Band gaps of crystals that contain oxygen

For 12 crystals that contain oxygen, the band gaps given here were computed with RPBE, using GPAW 26.7.0. Structural relaxation was done separately, with LDA, prior to the calculations reported here. Mean atomic masses are listed for reference. They follow from the formulas rather than from the calculations.

```
crystal                 mean atomic mass (u)  band gap (eV)
Si2N2O (Cmc2_1)                         20.0          5.340
Ca2LiLaTi4O12 (I4/mmm)                  30.5          2.103
Sr4Ti2NbSnO12 (I4/mmm)                  42.5          0.000
SrCa3Zn2W2O12 (P1)                      44.9          3.112
ZrTiSn2O6 (P4mm)                        47.3          0.956
ScTaO4 (P-4m2)                          48.3          2.623
ScIn3O6 (R3)                            48.5          2.485
Ba2ZrTiO6 (P4/mmm)                      51.0          1.980
YTaO4 (P-4m2)                           55.6          2.430
LiTa2O5 (Cmcm)                          56.1          0.000
Ta2O5 (Cmmm)                            63.1          2.030
Ba2ZrHfO6 (P4/mmm)                      64.0          3.479
```

With a mean atomic mass of 55.6 u for YTaO4 and 56.1 u for LiTa2O5, the two are close in this respect, whereas the band gap is 2.430 eV for YTaO4 and 0.000 eV for LiTa2O5. Within this table there is no discernible connection between the mean atomic mass and the band gap.